This table gives density of states near the Fermi level, maximum shift of a host atom and outward shift of the neighbours for 10 point defects in crystals that contain tin. None of these values are measured. They come from r2SCAN calculations carried out in VASP 6.6.1.

```json
[
  {"crystal": "Si3Ge2Sn2C3", "crystal structure": "P3m1", "defect": "Si-on-C antisite (site 2 of 3), cell of 30 atoms", "DOS within 0.4 eV of the Fermi level (states/eV per atom)": 0.07, "max. shift of a host atom (Å)": 0.385, "mean outward shift of neighbours (Å)": 0.385},
  {"crystal": "Si2Ge3Sn", "crystal structure": "P3m1", "defect": "Sn-on-Si antisite (site 1 of 2), cell of 24 atoms", "DOS within 0.4 eV of the Fermi level (states/eV per atom)": 0.05, "max. shift of a host atom (Å)": 0.217, "mean outward shift of neighbours (Å)": 0.152},
  {"crystal": "MgCuSn", "crystal structure": "half-Heusler", "defect": "Sn vacancy, cell of 23 atoms", "DOS within 0.4 eV of the Fermi level (states/eV per atom)": 0.34, "max. shift of a host atom (Å)": 0.139, "mean outward shift of neighbours (Å)": 0.139},
  {"crystal": "Al3Ni4Sn", "crystal structure": "Im-3m", "defect": "Al-on-Ni antisite, cell of 32 atoms", "DOS within 0.4 eV of the Fermi level (states/eV per atom)": 0.29, "max. shift of a host atom (Å)": 0.109, "mean outward shift of neighbours (Å)": 0.104},
  {"crystal": "Zr2SnC", "crystal structure": "P6_3/mmc", "defect": "C vacancy, cell of 31 atoms", "DOS within 0.4 eV of the Fermi level (states/eV per atom)": 0.44, "max. shift of a host atom (Å)": 0.077, "mean outward shift of neighbours (Å)": 0.076},
  {"crystal": "Nb3Sn", "crystal structure": "Pm-3n", "defect": "Sn-on-Nb antisite, cell of 32 atoms", "DOS within 0.4 eV of the Fermi level (states/eV per atom)": 0.86, "max. shift of a host atom (Å)": 0.105, "mean outward shift of neighbours (Å)": 0.055},
  {"crystal": "InNi3Sn2", "crystal structure": "P6/mmm", "defect": "Sn vacancy, cell of 35 atoms", "DOS within 0.4 eV of the Fermi level (states/eV per atom)": 0.45, "max. shift of a host atom (Å)": 0.253, "mean outward shift of neighbours (Å)": 0.043},
  {"crystal": "Zr6AlSn", "crystal structure": "Pm-3", "defect": "Zr-on-Sn antisite, cell of 32 atoms", "DOS within 0.4 eV of the Fermi level (states/eV per atom)": 1.09, "max. shift of a host atom (Å)": 0.062, "mean outward shift of neighbours (Å)": -0.035},
  {"crystal": "Si2GeSnC2", "crystal structure": "P3m1", "defect": "C vacancy (next to 4 Si), cell of 23 atoms", "DOS within 0.4 eV of the Fermi level (states/eV per atom)": 0.17, "max. shift of a host atom (Å)": 1.334, "mean outward shift of neighbours (Å)": -0.251},
  {"crystal": "Ge3Sn", "crystal structure": "R3m", "defect": "Sn vacancy, cell of 27 atoms", "DOS within 0.4 eV of the Fermi level (states/eV per atom)": 0.23, "max. shift of a host atom (Å)": 0.614, "mean outward shift of neighbours (Å)": -0.459}
]
```

Looking at the density of states near the Fermi level column, the largest value is 1.09 states/eV per atom for the Zr-on-Sn antisite in Zr6AlSn and the smallest is 0.05 states/eV per atom for the Sn-on-Si antisite in Si2Ge3Sn. The density of states near the Fermi level and the maximum shift of a host atom tend to move in opposite directions here: a higher density of states near the Fermi level usually comes with a smaller maximum shift of a host atom. The trend does not hold for the Sn vacancy in InNi3Sn2 and the Al-on-Ni antisite in Al3Ni4Sn. The density of states near the Fermi level is 0.45 states/eV per atom for the Sn vacancy in InNi3Sn2 and 0.29 states/eV per atom for the Al-on-Ni antisite in Al3Ni4Sn, while the maximum shift of a host atom is 0.253 Å and 0.109 Å respectively, so the maximum shift of a host atom of the Sn vacancy in InNi3Sn2 is larger. Of the crystals in the table, 4 contain germanium. Their mean density of states near the Fermi level is 0.13 states/eV per atom, while the others average 0.58 states/eV per atom.